# Crystals that contain tellurium compared by minimum optical phonon frequency and c-axis thermal expansion coefficient at 300 K

The table lists minimum optical phonon frequency and c-axis thermal expansion coefficient at 300 K for 6 crystals that contain tellurium, calculated with PBEsol in Quantum ESPRESSO.

```
crystal    structure  min. optical phonon at Γ (cm⁻¹)  c-axis thermal expansion coefficient at 300 K (×10⁻⁶/K)
HgCdTe2         P3m1                               22                                                     5.31
ZnBeCdTe3       P3m1                               30                                                     4.55
MgCdTe2         P3m1                               31                                                     2.09
SnPbTe2         R-3m                               35                                                    16.11
RhTe       NiAs type                               83                                                     4.28
YTe          WC type                              161                                                    10.57
```

Knowing the minimum optical phonon frequency of a crystal in this table tells little about its c-axis thermal expansion coefficient at 300 K. For the 3 crystals that contain cadmium, the mean minimum optical phonon frequency is 28 cm⁻¹. For all other crystals it is 93 cm⁻¹.